**Crystals that contain phosphorus and their computed density, minimum optical phonon frequency and maximum zone-centre phonon frequency without LO shift**

Below are density, minimum optical phonon frequency and maximum zone-centre phonon frequency without LO shift of 12 crystals that contain phosphorus. They come from PET-OMAD-S calculations run in UPET.

```
crystal,structure,density (g/cm³),min. optical phonon at Γ (cm⁻¹),"max. phonon at Γ, no LO shift (cm⁻¹)"
AlInAsP,P3m1,4.273,62,378.43
Al3In3Sb5P,Pm,4.923,28,385.13
AlWPC,P3m1,6.907,123,583.33
Ga2PN,R3m,4.945,95,560.93
In6Sb2AsP3,P3m1,5.295,24,311.27
AlGa3PN3,P3m1,4.874,82,649.33
In4As3P,I-42m,5.395,53,304.14
K4BeP2,R-3m,1.725,49,859.56
Ga4SbAs2P3,Cm,4.705,37,366.19
Rb3Lu2P3,R-3m,3.742,-41,371.07
Ni2AsP,P-6m2,7.108,131,324.11
VWPC,R3m,9.726,200,712.42
```

The density ranges from 1.725 g/cm³ for K4BeP2 to 9.726 g/cm³ for VWPC. Crystals with a higher density mostly have a higher minimum optical phonon frequency as well. One exception involves In6Sb2AsP3 and AlInAsP. Of the two, In6Sb2AsP3 has the higher density, 5.295 g/cm³ to 4.273 g/cm³. Its minimum optical phonon frequency, at 24 cm⁻¹, is lower than the 62 cm⁻¹ of AlInAsP. Imaginary phonon frequencies appear in the table with a negative sign. Where they occur, the structure is not stable in its present form.